This table gives calculated values of the volume per atom, Young's modulus and transverse speed of sound for 7 crystals that contain germanium. The calculations used rigid-ion Morse and were carried out in LAMMPS. Unlike the other quantities, the mean atomic mass is determined by the formula alone and was not calculated.

| crystal | structure | volume per atom (Å³) | Young's modulus (GPa) | transverse speed of sound (km/s) | mean atomic mass (u) |
|---|---|---|---|---|---|
| GeSn3O8 | C2/m | 11.28 | 319 | 4.3 | 46 |
| GeSn3O8 | Cmmm | 11.28 | 323 | 4.3 | 46 |
| SiGe2SnO8 | P2 | 9.82 | 264 | 4.2 | 35 |
| GeO2 | Pbcn | 9.35 | 359 | 4.8 | 35 |
| TiSi2Ge4SnO16 | Pmm2 | 9.58 | 350 | 5.0 | 32 |
| MgGe2O5 | P-1 | 10.51 | 154 | 3.6 | 31 |
| TiSiGe2O8 | Pmmn | 9.39 | 377 | 5.4 | 29 |

In general, the transverse speed of sound tends to be higher where the Young's modulus is higher. GeO2 and TiSi2Ge4SnO16 do not follow the tendency. The Young's modulus is 359 GPa for GeO2 and 350 GPa for TiSi2Ge4SnO16, so higher for GeO2, while the transverse speed of sound of GeO2 (4.8 km/s) is lower than that of TiSi2Ge4SnO16 (5.0 km/s). The Young's modulus ranges from 154 GPa for MgGe2O5 to 377 GPa for TiSiGe2O8.